## Point defects in crystals that contain germanium: maximum gap near the Fermi level and defect formation energy

We run PBE calculations in Quantum ESPRESSO 7.5 on 15 point defects in crystals that contain germanium and collect their maximum gap near the Fermi level and defect formation energy in the table below.

```
crystal    crystal structure                                               defect  max. gap near the Fermi level (eV)  defect formation energy (eV)
Si2GeN4                I-42d                     H interstitial, cell of 29 atoms                                2.45                           2.3
SiGe5N8                   Pm                     O interstitial, cell of 29 atoms                                2.24                           1.3
Si3GeO8                 P2/m                     O interstitial, cell of 49 atoms                                3.33                           4.8
Mg2SiGeN4                 Pc                  Mg-on-Ge antisite, cell of 32 atoms                                3.13                           3.0
Si2GeO6                   C2                     O interstitial, cell of 37 atoms                                3.80                           2.0
Si3Ge3N8                  Cc           Si vacancy (site 1 of 3), cell of 27 atoms                                2.21                          11.2
Mg2TiGeO6                 R3            O vacancy (site 1 of 2), cell of 39 atoms                                2.23                           4.3
Si7Ge3                    Cm    Ge-on-Si antisite (site 7 of 7), cell of 30 atoms                                0.65                           0.0
Si5GeN8                   Pm            N vacancy (site 8 of 8), cell of 27 atoms                                1.74                           5.4
SiGeO4                  Cmmm  O vacancy (next to 2 Ge and 1 Si), cell of 47 atoms                                2.75                           4.2
Ge5Te4S                   Cm           Ge vacancy (site 2 of 5), cell of 29 atoms                                0.68                           0.4
Ge3N4                  I-43d                         Ge vacancy, cell of 27 atoms                                0.65                           7.5
Si2Ge                  I-4m2                    Si interstitial, cell of 31 atoms                                0.56                           3.7
GeSe2                  I-42d                  Ge-on-Se antisite, cell of 24 atoms                                1.06                           2.0
ZrSi4GeN8                I-4                  Ge-on-Si antisite, cell of 28 atoms                                2.27                           2.4
```

Of all these crystals, the Si interstitial in Si2Ge shows the smallest maximum gap near the Fermi level at 0.56 eV, while the O interstitial in Si2GeO6 reaches 3.80 eV, the largest maximum gap near the Fermi level here. Sorting by maximum gap near the Fermi level doesn't sort the crystals by defect formation energy in any clear way. These are neutral defects, and the energies assume atoms are exchanged with the pure elements.